# Data on surface energy, ionisation energy and electron affinity for films that contain hafnium

Covered here: 11 films that contain hafnium, each with its surface energy, ionisation energy and electron affinity as calculated by PBE in VASP 6.6.1.

| crystal | crystal structure | film | surface energy (J/m²) | ionisation energy (eV) | electron affinity (eV) |
|---|---|---|---|---|---|
| BaHfO2(11-20) | R3m | 7.4 Å | 0.02 | 2.26 | 2.22 |
| HfWO4(100) | Pmn2_1 | 4.5 Å | 1.64 | 2.75 | 2.72 |
| HfC(110) | zinc blende | 14.3 Å | 1.96 | 3.12 | 2.98 |
| HfTiC2(10-10) | R-3m | 3.7 Å | 2.82 | 3.83 | 3.41 |
| HfPtSi(110) | half-Heusler | 4.3 Å | 1.93 | 4.02 | 3.89 |
| HfTiNi2Sn2(110) | Pmn2_1 | 3.8 Å | 1.69 | 4.27 | 4.12 |
| HfVO4(110) | I4_1md | 7.1 Å | 0.76 | 4.77 | 4.70 |
| CaHfO2F2(11-20) | R3m | 7.4 Å | 0.64 | 5.69 | 1.60 |
| ZrHfO4(100) | Cmmm | 10.3 Å | 1.07 | 6.93 | 4.36 |
| HfSn3O8(010) | Cmmm | 10.3 Å | 1.13 | 7.11 | 6.00 |
| HfGeO4(100) | I-4m2 | 3.9 Å | 0.72 | 7.83 | 4.77 |

In general, a higher ionisation energy goes with a larger electron affinity in this table. For CaHfO2F2(11-20) (ionisation energy 5.69 eV, electron affinity 1.60 eV) and HfTiC2(10-10) (ionisation energy 3.83 eV, electron affinity 3.41 eV), the tendency fails: the higher ionisation energy belongs to CaHfO2F2(11-20), yet its electron affinity is smaller. Values of ionisation energy range from 2.26 eV for BaHfO2(11-20) up to 7.83 eV for HfGeO4(100).